Comparing maximum atomic spin moment and substitution energy across point defects in crystals that contain silicon

The table gives calculated values for 14 point defects in crystals that contain silicon. It shows the maximum atomic spin moment and substitution energy. We used HSE06 in VASP for all of them.

| crystal | crystal structure | defect | max. spin moment of an atom (μB) | substitution energy (eV) |
|---|---|---|---|---|
| Si2SnN4 | Cc | O-doped, cell of 28 atoms | 0.317 | -1.02 |
| ZrSiO4 | I4_1/a | As-doped, cell of 24 atoms | 0.358 | 9.36 |
| ScSiSe3 | – | Tl-doped, sheet, cell of 40 atoms | 0.139 | 2.24 |
| CdSiP2 | I-42d | Mn-doped, cell of 40 atoms | 4.408 | -0.53 |
| MgCu2SiSe4 | Pmn2_1 | Sb-doped, cell of 32 atoms | 0.136 | 1.92 |
| In2Si2O7 | C2/m | Ga-doped, cell of 44 atoms | 0.416 | 6.16 |
| Ni2SiO4 | spinel | Pt-doped, cell of 28 atoms | 1.735 | 5.01 |
| BaSi2 | Pnma | Au-doped, cell of 48 atoms | 0.076 | 0.92 |
| SiN2 | Pa-3 | As-doped, cell of 24 atoms | 0.220 | 6.38 |
| Si3N4 | P6_3/m | Ir-doped, cell of 42 atoms | 0.585 | 7.80 |
| SiC | zinc blende | V-doped, cell of 54 atoms | 1.009 | 2.01 |
| MgSiN2 | Pna2_1 | Ge-doped, cell of 32 atoms | 0.327 | 7.13 |
| MgSiO3 | C2/c | Bi-doped, cell of 40 atoms | 0.228 | 8.16 |
| SiO2 | P4_12_12 | Zn-doped, cell of 24 atoms | 0.445 | 10.35 |

In this table, the substitution energy and the maximum atomic spin moment do not seem to be related. Of all the crystals, Mn-doped CdSiP2 has the largest maximum atomic spin moment (4.408 μB). Au-doped BaSi2 has the smallest maximum atomic spin moment (0.076 μB).

The defects are neutral. Their energies are for atoms exchanged with the pure elements.